### Shear modulus, volume per atom, bulk modulus and transverse speed of sound for crystals that contain aluminium

Unnamed-code calculations with PBEsol give the shear modulus, volume per atom, bulk modulus and transverse speed of sound listed here for 10 crystals that contain aluminium.

| crystal | structure | shear modulus (GPa) | volume per atom (Å³) | bulk modulus (GPa) | transverse speed of sound (km/s) |
|---|---|---|---|---|---|
| Al2Ni3Pt3 | Fmmm | 100.14 | 12.842 | 224.85 | 2.76 |
| Sc2AlRu | P4/mmm | 61.70 | 17.211 | 118.22 | 3.43 |
| Al2Ga4P3N3 | C222 | 68.73 | 15.029 | 123.31 | 3.99 |
| V2ZnAl5 | Cmmm | 99.01 | 14.322 | 127.90 | 4.75 |
| AlAuTe2 | I-42d | 19.86 | 29.463 | 56.92 | 1.72 |
| AlGa3In2As6 | C222 | 35.56 | 24.421 | 64.51 | 2.62 |
| AlGaBi2 | I-42d | 21.44 | 31.886 | 42.46 | 1.79 |
| TiAl6W | Cmmm | 105.63 | 15.060 | 134.77 | 4.41 |
| VAlN2 | P-4m2 | 61.17 | 10.807 | 177.40 | 3.88 |
| AlGa5N6 | P31m | 108.81 | 11.219 | 190.94 | 4.38 |

- Crystals with a larger volume per atom mostly have a lower bulk modulus.
- Al2Ni3Pt3 does not fit this trend. Its volume per atom is larger than that of VAlN2 (12.842 Å³ against 10.807 Å³), yet its bulk modulus is higher (224.85 GPa against 177.40 GPa).
- AlGaBi2 has the largest volume per atom in the table, 31.886 Å³, and VAlN2 the smallest, 10.807 Å³.